Computed formation energy and band gap for crystals of space group Pm

For 9 crystals of space group Pm, the formation energy and band gap were calculated with PBEsol using Quantum ESPRESSO, and the results are collected below. Unlike the calculated columns, the mean atomic mass comes from the formula.

```
crystal         formation energy (eV/atom)  mean atomic mass (u)  band gap (eV)
AlCd2Pd                              -0.28                    90            0.0
GaAlP2                               -0.49                    40            1.5
LiSc2NbO6                            -3.02                    29            3.7
Ti3VSi2Ge2                           -0.65                    49            0.0
AlGa2BAs4                            -0.14                    60            0.2
Al5Ga2InSb2As6                       -0.28                    68            0.5
CrW2Mo5N8                            -0.59                    63            0.0
Ge5Pb3                                0.27                   123            0.0
YAl6GaN8                             -1.30                    27            2.8
```

A higher mean atomic mass mostly goes with a smaller band gap, though not in every case. Al5Ga2InSb2As6 runs against this trend: its mean atomic mass is higher than that of Ti3VSi2Ge2 (68 u against 49 u), yet its band gap is larger (0.5 eV against 0.0 eV).

Band gaps calculated with PBEsol are usually smaller than measured ones.